### Table of transverse speed of sound and formation energy for crystals of space group Imm2 that contain phosphorus

This entry collects transverse speed of sound and formation energy for 12 crystals of space group Imm2 that contain phosphorus. None of the values is measured: I calculated all of them in UPET with PET-OMat-S.

| crystal | transverse speed of sound (km/s) | formation energy (eV/atom) |
|---|---|---|
| In3SbAsP | 2.1 | −0.16 |
| Ga2InAsP2 | 2.9 | −0.32 |
| Ga3As2P | 2.9 | −0.36 |
| Al3Sb2P | 3.0 | −0.27 |
| AlGa2In2P5 | 3.1 | −0.37 |
| Al2GaSbP2 | 3.2 | −0.37 |
| TaNbAsP | 3.3 | −0.77 |
| AlGaInP3 | 3.3 | −0.41 |
| Ga5P4N | 3.6 | −0.34 |
| ZrMoP2 | 3.6 | −0.92 |
| Al3AsPN | 4.1 | −0.59 |
| Al3PN2 | 5.3 | −0.99 |

A higher transverse speed of sound mostly goes with a lower formation energy in this table. The formation energy of Ga5P4N is higher than that of AlGa2In2P5 (−0.34 eV/atom against −0.37 eV/atom), even though Ga5P4N has the higher transverse speed of sound (3.6 km/s against 3.1 km/s). I find the highest transverse speed of sound for Al3PN2 and the lowest for In3SbAsP, at 5.3 km/s and 2.1 km/s respectively. A mean transverse speed of sound of 4.3 km/s for the 3 crystals that contain nitrogen stands against a mean of 3.0 km/s for all others.